The following 20 crystals of space group Im-3m were calculated with PET-OMat-S in UPET 0.3.1, and the table gives their bulk modulus, maximum zone-centre phonon frequency without LO shift and elastic constant C11. The column of mean atomic mass is included for reference and is determined by composition alone.

| crystal | bulk modulus (GPa) | mean atomic mass (u) | max. phonon at Γ, no LO shift (cm⁻¹) | C11 (GPa) |
|---|---|---|---|---|
| Y3ScHg4 | 65.4 | 139.25 | 154.5 | 89.5 |
| Zn4Ni | 68.7 | 64.04 | 291.0 | 103.1 |
| AgSe3 | 72.0 | 86.20 | 133.6 | 114.8 |
| Al7Pd3 | 109.0 | 50.81 | 352.4 | 183.2 |
| Y3ScRh4 | 111.9 | 90.41 | 197.9 | 194.7 |
| Mn7Co | 129.0 | 55.44 | 287.7 | 129.9 |
| GaNi4Ge3 | 130.0 | 65.30 | 209.1 | 144.7 |
| Ti4Co3Ni | 151.0 | 53.37 | 276.6 | 179.2 |
| Mn3Co5 | 154.2 | 57.43 | 299.6 | 231.4 |
| Ti5W3 | 155.6 | 98.86 | 233.2 | 182.9 |
| Fe4Co3Pt | 161.9 | 74.41 | 290.1 | 170.3 |
| Al4Ni3Rh | 163.5 | 48.36 | 367.3 | 186.6 |
| HfAl3Co4 | 166.0 | 61.90 | 346.3 | 210.2 |
| MnGa4Ir3 | 166.4 | 113.81 | 238.1 | 221.1 |
| Fe4Co3Pd | 169.5 | 63.32 | 295.4 | 170.3 |
| Ti3Mo5 | 186.3 | 77.92 | 270.9 | 250.8 |
| Al4RhRu3 | 194.3 | 64.26 | 343.9 | 299.9 |
| Ga4NiIr3 | 194.5 | 114.28 | 227.0 | 204.8 |
| Fe5W3 | 213.1 | 103.84 | 248.7 | 241.1 |
| V3Mo5 | 229.0 | 79.07 | 287.0 | 378.8 |

In this table the bulk modulus is highest for V3Mo5 and lowest for Y3ScHg4, with values of 229.0 GPa and 65.4 GPa. Crystals with a higher bulk modulus tend to have a higher elastic constant C11 as well, though not in every case. A counterexample is Fe4Co3Pd against Mn3Co5: its bulk modulus is higher (169.5 GPa against 154.2 GPa), but its elastic constant C11 of 170.3 GPa is lower than the 231.4 GPa of Mn3Co5. A further exception is Fe4Co3Pt. Its bulk modulus is higher than that of Y3ScRh4 (161.9 GPa against 111.9 GPa), yet its elastic constant C11 is lower (170.3 GPa against 194.7 GPa).